Films with (010) faces: mean nearest-neighbour distance and electron affinity

This brief covers 15 films with (010) faces. Their mean nearest-neighbour distance and electron affinity were calculated with PBE, run in the unnamed plane-wave code.

```
crystal            crystal structure                     film  mean nearest-neighbour distance (Å)  electron affinity (eV)
ZrTiN2O(010)                      Cc                   10.8 Å                                1.969                   4.112
MgWO4(010)                      P2/c                   11.5 Å                                1.870                   3.472
SiGe2Sn3C6(010)                   Cm                   15.3 Å                                1.982                   4.491
AlGa4InN6(010)                    Cm                   14.7 Å                                1.932                   4.418
Cd5Se2S3(010)                     Cm                    6.4 Å                                2.534                   4.173
AlGaInAs3(010)                  Imm2                    8.3 Å                                2.503                   3.927
YSc3Al2In3N9(010)                  –   7 Å, Al at the surface                                2.173                   3.895
TaNO(010)                     P2_1/c                    7.6 Å                                1.972                   2.590
ScAlB2N4(010)                      –  10 Å, Sc at the surface                                1.676                   2.029
ZrGeO4(010)                     Cmmm                   16.9 Å                                1.955                   6.145
AlGa2SbP2(010)                     –  12 Å, Sb at the surface                                2.396                   4.057
GaInAsP(010)                      Cm                    8.2 Å                                2.447                   3.894
TiO2(010)                       Pbca                   13.9 Å                                1.876                   5.450
ZrO2(010)                     Pca2_1                   15.3 Å                                2.077                   3.702
SiGeN2O(010)                      Cm                    6.0 Å                                1.691                   4.761
```

Sorting by mean nearest-neighbour distance does not bring the electron affinity into any clear order. The largest mean nearest-neighbour distance belongs to Cd5Se2S3(010) and the smallest mean nearest-neighbour distance to ScAlB2N4(010).